### Survey of volume per atom, maximum zone-centre phonon frequency without LO shift, density of states near the Fermi level and minimum optical phonon frequency across elemental crystals

The table lists 8 elemental crystals with their volume per atom, maximum zone-centre phonon frequency without LO shift, density of states near the Fermi level and minimum optical phonon frequency. All values were calculated with LDA in VASP.

```
crystal        volume per atom (Å³)  max. phonon at Γ, no LO shift (cm⁻¹)  DOS within 0.2 eV of the Fermi level (states/eV per atom)  min. optical phonon at Γ (cm⁻¹)
Cu (hcp)                       11.0                                   270                                                      0.314                           113.49
Sc (hcp)                       22.5                                   241                                                      1.872                           138.72
P (Cmce)                       17.5                                   456                                                      0.052                            89.19
Zr (hcp)                       21.9                                   169                                                      1.046                            54.41
Ge (I4_1/amd)                  18.2                                   178                                                      0.385                            73.40
Pb (hcp)                       29.2                                    79                                                      0.528                            27.49
Ge (Ia-3)                      20.7                                   256                                                      0.187                            74.38
Cu (P6_3/mmc)                  11.0                                   274                                                      0.298                            83.47
```

Crystals with a larger volume per atom tend to have a lower maximum zone-centre phonon frequency without LO shift. The rule is not strict. Compare P and Cu (hcp). The volume per atom of P is larger, at 17.5 Å³ against 11.0 Å³. Yet its maximum zone-centre phonon frequency without LO shift is higher: 456 cm⁻¹ against 270 cm⁻¹.